## Calculated band gaps of crystals that contain zinc

The table lists the band gaps of 20 crystals that contain zinc, as calculated at the HSE06 level with the unnamed code. All structures had been relaxed previously, using PBE. The mean atomic mass was determined from the formula of each crystal, not from the calculations.

```
crystal	mean atomic mass (u)	band gap (eV)
Zn3Be2Te3Se2 (R3m)	75.5	1.8
Zn4CdHg3Se8 (R3m)	100.5	0.8
ZnCd4Te5 (Imm2)	115.3	1.5
ZnHgTeS (P-4m2)	106.4	0.6
ZnO (P6_3mc)	40.7	2.3
MgZnSiGeO6 (R3)	28.6	5.3
ZnCdCu2F8 (I422)	38.1	5.0
MgZnSi2P3N (P1)	31.6	2.3
ZnSnO2 (P-6m2)	54.0	0.0
ZnCrAlS4 (Imma)	38.9	2.3
Mg2Zn4Se5S (P3m1)	61.4	2.6
MgZnCd2O4 (P3m1)	47.3	1.8
ZnCu2PbS4 (I-4)	66.0	0.0
BaZnSeO (Pm)	74.4	1.9
ZnCuO2 (P-6m2)	40.2	0.0
ZnTe (rock salt)	96.5	0.0
TiZnNiO4 (Imma)	33.7	2.6
La4ZnPdO8 (C2/m)	61.1	2.0
MgZn2O3 (Cm)	33.8	3.1
Zn2TeSe (P3m1)	84.3	1.4
```

Where the mean atomic mass is higher, the band gap is mostly smaller. A departure from this tendency is seen for Zn3Be2Te3Se2 and ZnCuO2. Although the mean atomic mass of Zn3Be2Te3Se2 (75.5 u) is higher than that of ZnCuO2 (40.2 u), its band gap is larger, at 1.8 eV against 0.0 eV.

An exception is likewise recorded for ZnCd4Te5 relative to ZnSnO2. The higher mean atomic mass belongs to ZnCd4Te5, at 115.3 u against 54.0 u, yet a band gap of 1.5 eV is obtained for ZnCd4Te5, which is larger than the 0.0 eV of ZnSnO2. For the 5 entries that contain magnesium, the band gap averages 3.0 eV. The remaining entries average 1.5 eV. Although ZnO and ZnCuO2 have almost equal mean atomic masses (40.7 u and 40.2 u), a clear difference in the band gap is found, with 2.3 eV against 0.0 eV.